For 8 crystals that contain aluminium, the formation energy, density and shear modulus were calculated with PET-MAD-S 1.6, using UPET. The results are collected in the table that follows.

```
crystal        structure  formation energy (eV/atom)  density (g/cm³)  shear modulus (GPa)
AlGaInAs2P            Cc                     -0.4892            4.585                 37.3
AlSnS2F           P4/mmm                     -1.4768            4.455                 65.0
Al3In2As5             C2                     -0.5163            4.564                 33.6
SrLuAl4Ge4          P2/m                     -0.4486            5.114                 37.4
Al2GaInSb4            P1                     -0.2399            4.915                 24.6
AlCuRu      half-Heusler                      0.2172            7.148                  6.4
Ti2AlPt             P3m1                     -0.4594            8.230                 29.7
AlGa5N6               Cm                     -0.8386            5.674                113.1
```

Of all the entries, AlGa5N6 shows the highest shear modulus and AlCuRu the lowest: 113.1 GPa against 6.4 GPa. As a rule, though not without exceptions, the shear modulus falls as the formation energy rises. The tendency does not hold everywhere. For SrLuAl4Ge4, the formation energy is -0.4486 eV/atom, above the -0.5163 eV/atom of Al3In2As5, but the shear modulus of SrLuAl4Ge4, 37.4 GPa, is higher than that of Al3In2As5, 33.6 GPa.